### Band gaps across crystals that contain arsenic

For 20 crystals that contain arsenic, we calculated the band gaps with PBE0@PBE in GPAW, and the results are gathered in the table below. All structures had first been relaxed with PBEsol, and the calculations were then done on those structures. The mean atomic mass follows from the formula and does not depend on the calculations.

| crystal | mean atomic mass (u) | band gap (eV) |
|---|---|---|
| Ba2PbAs2 (Cmc2_1) | 126.34 | 1.08 |
| RbLuAsI (R3m) | 115.56 | 3.41 |
| RbLaAsCl (R3m) | 83.69 | 3.34 |
| Ga5SbAs4 (Imm2) | 77.01 | 1.31 |
| Al2InSbAs2 (I-4m2) | 73.40 | 2.01 |
| AlGa2InAs4 (I-42m) | 72.62 | 1.82 |
| AlGa5As6 (Cm) | 68.76 | 1.88 |
| Al3In2As5 (Imm2) | 68.52 | 2.25 |
| Ga5As3P2 (Cm) | 63.53 | 2.44 |
| Ga2AsP (F-43m) | 61.34 | 2.55 |
| Lu2TaAsO8 (Cm) | 61.15 | 5.37 |
| AlGa2As2P (I-4m2) | 57.87 | 2.71 |
| Al5Sb2As2P (Cm) | 55.92 | 2.08 |
| AlGa2AsP2 (P3m1) | 50.55 | 2.61 |
| Al4SbAsP2 (Pm) | 45.82 | 1.82 |
| Ga3AsN4 (P3m1) | 42.51 | 1.35 |
| Al2AsP (R3m) | 39.96 | 2.66 |
| NbAsO4 (Pnna) | 38.64 | 4.81 |
| GaAsO4 (P3_121) | 34.77 | 5.92 |
| AlBAsN (R3m) | 31.68 | 1.54 |

For the band gap, the two extremes are GaAsO4, at 5.92 eV, and Ba2PbAs2, at 1.08 eV. We find no clear connection between the band gap and the mean atomic mass in these crystals. The 3 crystals that contain oxygen have a mean band gap of 5.37 eV, while the others have a mean of 2.17 eV.